Minimum direct gap, ionisation energy and surface energy of films with (11-20) faces

Calculated minimum direct gap, ionisation energy and surface energy for 8 films with (11-20) faces. Method PBE, program Quantum ESPRESSO.

```
crystal	crystal structure	film	minimum direct gap (eV)	ionisation energy (eV)	surface energy (J/m²)
BaSrO2(11-20)	R-3m	9.6 Å	1.42	2.8	0.928
InCuO2(11-20)	R-3m	8.4 Å	0.20	4.6	0.833
SrCaCu2Sb2(11-20)	P-3m1	6.8 Å	0.31	4.0	0.811
AlGa2B2P5(11-20)	R3m	3.6 Å	1.47	5.4	0.401
Ga2In3Sb4As(11-20)	R3m	6.8 Å	0.61	4.7	0.395
Cd5SeS4(11-20)	R3m	8.5 Å	1.56	5.9	0.316
CdPbSeS(11-20)	P3m1	8.1 Å	1.47	5.4	0.223
ZnCdTe2(11-20)	R3m	9.0 Å	1.51	5.3	0.188
```

Range of minimum direct gap: from 0.20 eV for InCuO2(11-20) to 1.56 eV for Cd5SeS4(11-20). Crystals with a larger minimum direct gap mostly have a higher ionisation energy as well. Counterexample: minimum direct gap of BaSrO2(11-20) is larger than that of InCuO2(11-20) (1.42 eV, 0.20 eV), yet the ionisation energy of BaSrO2(11-20) is lower (2.8 eV, 4.6 eV). Averaged over the 3 crystals that contain cadmium, the minimum direct gap is 1.51 eV. Over the rest it is 0.80 eV.